The values below were calculated, not measured. They cover volume per atom, elastic constant C11 and density for 8 crystals of space group P-3m1 that contain copper and were obtained with EAM in LAMMPS.

| crystal | volume per atom (Å³) | C11 (GPa) | density (g/cm³) |
|---|---|---|---|
| Co2NiCu3 | 11.439 | 258.4 | 8.884 |
| Fe8Ni3Cu | 11.529 | 234.1 | 8.238 |
| CoCu5 | 11.706 | 230.8 | 8.905 |
| CoCuPd | 12.841 | 238.2 | 9.867 |
| AlCu2Pt | 13.208 | 166.4 | 10.975 |
| NiCu2Ag | 13.360 | 147.6 | 9.125 |
| Ta3Cu2 | 16.241 | 125.0 | 13.700 |
| Al2CuPt | 16.696 | 54.0 | 7.772 |

In most pairs of crystals, the one with the larger volume per atom had the lower elastic constant C11. CoCuPd and Fe8Ni3Cu did not fit the tendency. CoCuPd had the larger volume per atom, 12.841 Å³ against 11.529 Å³, and still the higher elastic constant C11, 238.2 GPa against 234.1 GPa. In elastic constant C11, the table spanned 54.0 GPa (Al2CuPt) to 258.4 GPa (Co2NiCu3). The 3 crystals that contain cobalt had a mean elastic constant C11 of 242.5 GPa, the others one of 145.4 GPa.